**Maximum gap near the Fermi level and defect formation energy for hydrogen interstitials**

Calculations with PBEsol in Quantum ESPRESSO 7.5 gave the maximum gap near the Fermi level and defect formation energy shown here. The set covers 9 hydrogen interstitials.

```
crystal,crystal structure,defect,max. gap near the Fermi level (eV),defect formation energy (eV)
VSO5,P4/n,"H interstitial, cell of 29 atoms",2.005,-0.1
TiSi3O8,C2/m,"H interstitial, cell of 37 atoms",2.069,0.8
ZnCdW2O8,P2,"H interstitial, cell of 25 atoms",2.743,0.8
Cd4SeS3,P3m1,"H interstitial, cell of 33 atoms",0.557,1.6
YAlIn2O6,R3,"H interstitial, cell of 41 atoms",2.383,1.6
Al2AsP,R3m,"H interstitial, cell of 29 atoms",1.075,1.8
SiSnC2,P3m1,"H interstitial, cell of 33 atoms",1.025,2.0
SiC,R3m,"H interstitial, cell of 41 atoms",1.424,2.8
AlHO2,Pmn2_1,"H interstitial, cell of 33 atoms",2.547,3.9
```

Plotted against the maximum gap near the Fermi level, the defect formation energy shows no clear pattern. Of all entries, the H interstitial in ZnCdW2O8 shows the largest maximum gap near the Fermi level, 2.743 eV. At the other end is the H interstitial in Cd4SeS3, with 0.557 eV. The 5 crystals that contain oxygen have a mean maximum gap near the Fermi level of 2.349 eV. The rest average 1.020 eV.

Neutral defects only. The reference for exchanged atoms is the pure elements.